None of the values in this table are measured. The mean nearest-neighbour distance and density of these 8 crystals of space group Pnma come from MACE-MPA-0+D3(BJ) calculations carried out in MACE 0.3.16. Do not confuse the mean atomic mass with the calculated values. It is taken from the formula.

<table>
<tr><th>crystal</th><th>mean nearest-neighbour distance (Å)</th><th>density (g/cm³)</th><th>mean atomic mass (u)</th></tr>
<tr><td>TiSO5</td><td>1.567</td><td>2.71</td><td>22.8</td></tr>
<tr><td>CsCSN</td><td>1.788</td><td>3.02</td><td>47.7</td></tr>
<tr><td>BaCl2</td><td>3.121</td><td>3.90</td><td>69.4</td></tr>
<tr><td>BaBr2</td><td>3.265</td><td>4.88</td><td>99.0</td></tr>
<tr><td>CuSbS2</td><td>2.327</td><td>5.13</td><td>62.4</td></tr>
<tr><td>BaI2</td><td>3.497</td><td>5.20</td><td>130.4</td></tr>
<tr><td>CsPbI3</td><td>3.321</td><td>5.35</td><td>144.2</td></tr>
<tr><td>HfO2</td><td>2.130</td><td>11.73</td><td>70.2</td></tr>
</table>

On the whole, mean nearest-neighbour distance and mean atomic mass move in the same direction here. Crystals with a larger mean nearest-neighbour distance mostly show a higher mean atomic mass. The tendency does not hold everywhere. Take BaCl2 and HfO2: BaCl2 has the larger mean nearest-neighbour distance, 3.121 Å against 2.130 Å, but its mean atomic mass of 69.4 u is lower than the 70.2 u of HfO2. If we sort the table by mean nearest-neighbour distance, BaI2 comes out on top with 3.497 Å and TiSO5 at the bottom with 1.567 Å.